The following table covers 12 crystals that contain germanium. Their minimum direct gap and longitudinal speed of sound are not measured values but results of r2SCAN calculations that I carried out with the unnamed code.

| crystal | structure | minimum direct gap (eV) | longitudinal speed of sound (km/s) |
|---|---|---|---|
| Ga4GeSb2Se | I-42m | 0.33 | 4.4 |
| HfMnIrGe | F-43m | 0.49 | 4.9 |
| SiGePb2O8 | Cmm2 | 0.28 | 6.2 |
| SiGe | P-6m2 | 0.82 | 6.5 |
| SiGe | Imm2 | 0.65 | 6.6 |
| GeSnO4 | Cmmm | 1.83 | 7.6 |
| Li8GeO6 | P6_3cm | 4.39 | 7.6 |
| GeSnO4 | P2_1/c | 1.92 | 7.7 |
| Si7Ge | Pm | 0.60 | 8.2 |
| SiGe5N8 | I-4 | 2.86 | 8.3 |
| Ge3C5 | P-43m | 1.92 | 9.2 |
| GeC7 | P-43m | 2.76 | 13.0 |

Where one crystal has a higher longitudinal speed of sound than another, its minimum direct gap is in most cases larger too. Ge3C5 does not fit this tendency: its longitudinal speed of sound is higher than that of Li8GeO6 (9.2 km/s against 7.6 km/s), yet its minimum direct gap is smaller (1.92 eV against 4.39 eV).

The longitudinal speed of sound does not separate Si7Ge and SiGe5N8 (8.2 km/s against 8.3 km/s), but the minimum direct gap does, at 0.60 eV and 2.86 eV. Li8GeO6 has the largest minimum direct gap in the table, at 4.39 eV, while SiGePb2O8 has the smallest, at 0.28 eV.